### Refractive index and minimum optical phonon frequency of crystals of three elements

The table below lists the refractive index and minimum optical phonon frequency of 10 crystals of three elements, all calculated with r2SCAN+D3(BJ) in the unnamed code.

\begin{tabular}{lrrr}
\hline
crystal & structure & long-wavelength refractive index & min. optical phonon at Γ (cm⁻¹) \\
\hline
Zr3HfO8 & P-42m & 2.2 & 94 \\
ThGeO4 & I4\_1/a & 2.0 & 113 \\
MgAs2O6 & C2/m & 1.8 & 100 \\
AgGaS2 & I-42d & 2.5 & 31 \\
RbTaO3 & cubic perovskite & 2.3 & -116 \\
KNbO3 & P4mm & 2.3 & -118 \\
In2Ge2O7 & C2/m & 1.9 & -32 \\
ScAuO2 & R-3m & 2.6 & 112 \\
MgAl2O4 & spinel & 1.7 & 266 \\
InAlN2 & P-4m2 & 2.4 & 210 \\
\hline
\end{tabular}

No clear connection between the refractive index and the minimum optical phonon frequency was found in this set. The highest minimum optical phonon frequency in the table was found for MgAl2O4 (266 cm⁻¹), the lowest minimum optical phonon frequency for KNbO3 (−118 cm⁻¹). A negative number in the phonon table denoted an imaginary frequency. We read each such case as a sign that the structure was unstable in this form.